# Lattice parameter b and density of states near the Fermi level of crystals of space group Pm that contain silicon

Calculations with PBEsol in GPAW provide the lattice parameter b and density of states near the Fermi level of 14 crystals of space group Pm that contain silicon, which are given in the table below.

```
crystal        b (Å)  DOS within 0.2 eV of the Fermi level (states/eV per atom)
Ni3RuSi2Ge2    3.108                                                       0.26
NiPdPt2Si4     3.511                                                       0.26
NiPdPt2Si2Ge2  3.555                                                       0.29
Ti3NbSi3Ge     3.582                                                       0.60
ScHfTi2Si4     3.651                                                       0.47
Ti2NiWSi4      3.711                                                       0.48
Zr2TiPdSi4     3.715                                                       0.62
Si4Sn3C        3.722                                                       0.20
ZrNb3Si4       3.741                                                       0.52
HfNb3Si2Ge2    3.750                                                       0.56
Si3Ge3SnC      3.763                                                       0.17
ZrTa3Si4       3.783                                                       0.49
ZrPt3Si3Ge     3.828                                                       0.44
Ni4Hg3Si3      3.886                                                       0.29
```

The lattice parameter b is largest for Ni4Hg3Si3, at 3.886 Å, and smallest for Ni3RuSi2Ge2, at 3.108 Å. Sorting the crystals by density of states near the Fermi level gives no recognizable order in the lattice parameter b. The 5 crystals that contain nickel have a mean lattice parameter b of 3.554 Å, while the others have one of 3.726 Å.